Below are density and mean nearest-neighbour distance of 10 crystals that contain nickel, calculated with SevenNet-0 using SevenNet 0.13.0.

| crystal | density (g/cm³) | mean nearest-neighbour distance (Å) |
|---|---|---|
| Al3Ni2Pt (Cmmm) | 8.345 | 2.516 |
| TaNi3 (P6_3/mmc) | 12.098 | 2.530 |
| Sc2Ni2Sn (P4/mbm) | 6.312 | 2.634 |
| LuNi2B2C (I4/mmm) | 8.539 | 1.846 |
| NiMo (CsCl type) | 9.557 | 2.594 |
| NiPtIr2Si4 (Pm) | 10.904 | 2.404 |
| ZnFe4NiO8 (R3m) | 5.124 | 1.980 |
| ScNi5 (P6/mmm) | 7.317 | 2.440 |
| MnCoNi5Au (Pmmm) | 10.602 | 2.480 |
| NiPt3Si2Ge2 (Pm) | 11.436 | 2.423 |

The highest density belongs to TaNi3 (12.098 g/cm³) and the lowest to ZnFe4NiO8 (5.124 g/cm³). Here the density and the mean nearest-neighbour distance look unrelated.